The following table covers 10 crystals that contain niobium and gives their volume per atom, density and formation energy as calculated with SevenNet-0 in SevenNet 0.13.0.

\begin{tabular}{lrrrr}
\hline
crystal & structure & volume per atom (Å³) & density (g/cm³) & formation energy (eV/atom) \\
\hline
NaLaTiNbO6 & F-43m & 12.6 & 5.257 & -2.8480 \\
Ba2LaNbO6 & P4/mmm & 17.0 & 5.878 & -2.8434 \\
ZrTaNbO6 & P3m1 & 10.8 & 7.899 & -2.6976 \\
LiNbO3 & C2/m & 12.6 & 3.897 & -2.4546 \\
K3Nb2SbO9 & P4/mmm & 13.3 & 4.735 & -2.1688 \\
TaNbH2O6 & R3 & 9.2 & 6.730 & -1.9509 \\
HfNbCl6 & Fm-3m & 30.2 & 3.325 & -1.2722 \\
TiNb5N6 & Cmmm & 11.0 & 7.481 & -1.0883 \\
Ta2NbN3 & P-62m & 11.6 & 11.883 & -0.9675 \\
Li2Ta3NbIn2N8 & C222 & 11.0 & 9.394 & -0.6535 \\
\hline
\end{tabular}

Crystals with a larger volume per atom mostly have a lower density. One exception is Ta2NbN3 compared with TaNbH2O6. Its volume per atom is larger (11.6 Å³ against 9.2 Å³), while its density is higher (11.883 g/cm³ against 6.730 g/cm³). The crystal Ta2NbN3 is denser than TaNbH2O6 even though it has the larger volume per atom. Its atoms are heavier on average, 82.80 u against 37.19 u, and since density is mean atomic mass divided by volume per atom, the heavier atoms account for the difference. Calculations like these leave open whether every listed crystal can be made, and some exist only on paper.